We calculated the band gaps of 10 crystals of two elements with PBEsol, using GPAW, and collected the results in the table below. The calculations were carried out on structures relaxed with HSE06. The mean atomic mass in the table was obtained directly from the formula and not from the calculations.

| crystal | mean atomic mass (u) | band gap (eV) |
|---|---|---|
| CdTe (zinc blende) | 120 | 0.588 |
| ZnTe (zinc blende) | 96 | 1.110 |
| CdSe (wurtzite) | 96 | 0.498 |
| SnS2 (I-42d) | 61 | 2.081 |
| TeO2 (P4_12_12) | 53 | 2.829 |
| SiS2 (I-42d) | 31 | 3.292 |
| TiO2 (I4_1/amd) | 27 | 2.031 |
| CaF2 (fluorite) | 26 | 7.050 |
| BeS (P4_2/mnm) | 21 | 4.572 |
| SiO2 (I-42d) | 20 | 6.747 |

Among these crystals, the band gap was largest for CaF2, with 7.050 eV, and smallest for CdSe, with 0.498 eV. A larger band gap was, as a rule, accompanied by a lower mean atomic mass. Against this tendency, the band gap of TeO2 (2.829 eV) exceeded that of TiO2 (2.031 eV), while the mean atomic mass of TeO2, at 53 u, was higher than that of TiO2, at 27 u. Averaged over the 3 crystals that contain tellurium, the band gap was 1.509 eV. The remaining crystals averaged 3.753 eV.